**Data on volume per atom and minimum direct gap for crystals of space group P4/mmm**

Calculations with PBEsol+U in SIESTA 5.4.2 supplied the volume per atom and minimum direct gap shown here for 7 crystals of space group P4/mmm. Mean atomic mass is not a calculated result but follows from the chemical formula.

```
crystal    volume per atom (Å³)  mean atomic mass (u)  minimum direct gap (eV)
BaCaTi2O6                12.168                  36.9                    2.341
Ba2TiSnO6                13.560                  53.7                    1.939
CaTi2SnO6                11.844                  35.1                    2.045
BaTiSO2                  16.140                  49.9                    1.215
LaTi2AgO6                11.811                  43.9                    2.534
Ba2HfTiO6                13.613                  59.7                    2.415
BaSrTi2O6                12.440                  41.7                    2.196
```

Volume per atom and mean atomic mass tend to rise together here: where the volume per atom is larger, the mean atomic mass is usually higher too. Consider BaCaTi2O6 and LaTi2AgO6. Although the volume per atom of BaCaTi2O6 is larger (12.168 Å³ against 11.811 Å³), its mean atomic mass is lower: 36.9 u against 43.9 u. Among all entries, BaTiSO2 shows the largest volume per atom (16.140 Å³) and LaTi2AgO6 the smallest (11.811 Å³).